Calculations with AM05 in SIESTA give the minimum direct gap and volume per atom of the 9 crystals of space group Pm shown in the table. Note on the columns: the mean atomic mass is obtained from the formula, not from the calculations.

```
crystal     minimum direct gap (eV)  volume per atom (Å³)  mean atomic mass (u)
Cd4Te3Se                       0.61                32.670                   114
Tl2GeSnCl6                     2.61                29.364                    81
Cs2GeSnCl6                     3.32                34.111                    67
K2GeSnCl6                      2.73                30.019                    48
Zr3SiGe2N8                     1.94                14.426                    40
Rb2PNO6                        3.04                19.914                    31
ZnBe3SeO3                      0.68                10.944                    27
K2PNO6                         2.99                17.715                    22
ZnBe3SO3                       1.74                10.008                    22
```

Reading down the volume per atom column, the largest value is that of Cs2GeSnCl6, 34.111 Å³, and the smallest value is that of ZnBe3SO3, 10.008 Å³. A higher mean atomic mass mostly goes with a larger volume per atom in this table.

An exception: ZnBe3SeO3 has a higher mean atomic mass than K2PNO6 (27 u and 22 u), but the volume per atom of ZnBe3SeO3, 10.944 Å³, is smaller than that of K2PNO6, 17.715 Å³. Split the table into the 3 crystals that contain chlorine and the rest. The mean volume per atom is 31.165 Å³ for the first group and 17.613 Å³ for the second.